Worked example: effective electron mass, band gap and effective hole mass of crystals of two elements

This table gives calculated values of effective electron mass, band gap and effective hole mass for 7 crystals of two elements. The calculations were done with LDA (VWN) in FLEUR MaX-R8.1. Note for beginners: the structures were not relaxed with the same method. That step was done beforehand with r2SCAN+D3(BJ). Unlike the other columns, the mean atomic mass is simply worked out from the formula of each crystal.

| crystal | electron mass (mₑ) | band gap (eV) | hole mass (mₑ) | mean atomic mass (u) |
|---|---|---|---|---|
| PdO2 (CdI2 type) | 0.728 | 0.842 | 3.4 | 46.1 |
| ZrS2 (CdI2 type) | 0.586 | 0.740 | 0.7 | 51.8 |
| GaSe (C2/m) | 0.268 | 0.596 | 0.3 | 74.3 |
| As2Se3 (Pnma) | 0.289 | 0.621 | 0.8 | 77.4 |
| MgI2 (CdI2 type) | 0.470 | 3.364 | 0.7 | 92.7 |
| HgCl (I4/mmm) | 0.568 | 2.198 | 1.2 | 118.0 |
| HgI (I4/mmm) | 0.187 | 1.318 | 0.5 | 163.7 |

Of the crystals in the table, PdO2 has the largest effective electron mass, at 0.728 mₑ, and HgI has the smallest, at 0.187 mₑ. In most cases, a crystal whose effective electron mass is larger also has a larger effective hole mass. Compare ZrS2 with As2Se3. Although ZrS2 has the larger effective electron mass of the two (0.586 mₑ and 0.289 mₑ), its effective hole mass of 0.7 mₑ is smaller than the 0.8 mₑ of As2Se3.